This table holds calculated values of the densities of states near the Fermi level for 12 crystals that contain aluminium. The calculations were done in CP2K 2026.2 at the rev-vdW-DF2 level. The crystal structures were not relaxed with the same method. That step had already been done with r2SCAN. Unlike the other columns, the mean atomic mass needs no calculation of the crystal. The formula fixes it.

| crystal | mean atomic mass (u) | DOS within 0.2 eV of the Fermi level (states/eV per atom) |
|---|---|---|
| AlAu5 (P-62m) | 168.6 | 0.299 |
| TaAl2W3Mo2 (C2) | 122.3 | 0.311 |
| AlPt (P2_13) | 111.0 | 0.210 |
| AlAg5 (P-62m) | 94.4 | 0.273 |
| Al2RuMo5 (P-4m2) | 79.3 | 0.586 |
| TaAl2 (P6_422) | 78.3 | 0.669 |
| VAl2Mo5 (P-4m2) | 73.1 | 0.348 |
| AlCu5 (P-62m) | 57.5 | 0.289 |
| TiTaAl6 (Cmmm) | 48.8 | 0.295 |
| Al7Ag (Fm-3m) | 37.1 | 0.285 |
| MgAl2Cu (Cmcm) | 35.5 | 0.269 |
| Al7Cu (Fm-3m) | 31.6 | 0.293 |

Knowing the mean atomic mass of a crystal here tells us little about its density of states near the Fermi level. The series AlCu5 0.289 states/eV per atom, AlAg5 0.273 states/eV per atom, AlAu5 0.299 states/eV per atom changes only one element, taken from successive rows of one group. The density of states near the Fermi level goes up at some steps and down at others. Among these crystals, TaAl2 has the highest density of states near the Fermi level, at 0.669 states/eV per atom, and AlPt the lowest density of states near the Fermi level, at 0.210 states/eV per atom.